## Results for crystals of space group P6_222: volume per atom and band gap

The values below are volume per atom and band gap of 12 crystals of space group P6_222, computed with r2SCAN as implemented in VASP.

| crystal | volume per atom (Å³) | band gap (eV) |
|---|---|---|
| HfO2 | 24.35 | 4.968 |
| ZnF2 | 22.60 | 4.817 |
| CdF2 | 32.21 | 4.418 |
| SiS2 | 26.30 | 2.373 |
| GeS2 | 29.13 | 1.302 |
| SiSe2 | 31.74 | 1.271 |
| ZnTe | 25.97 | 0.973 |
| CrSi2 | 11.59 | 0.575 |
| MoSn2 | 19.50 | 0.347 |
| Mg2Ni | 16.66 | 0.000 |
| Mg2Pt | 18.69 | 0.000 |
| WC2 | 8.91 | 0.000 |

The volume per atom ranges from 8.91 Å³ for WC2 to 32.21 Å³ for CdF2. As a tendency, the volume per atom grows with the band gap across these crystals. Against this tendency, HfO2 combines a larger band gap than SiSe2 (4.968 eV against 1.271 eV) with a volume per atom that is smaller (24.35 Å³ against 31.74 Å³).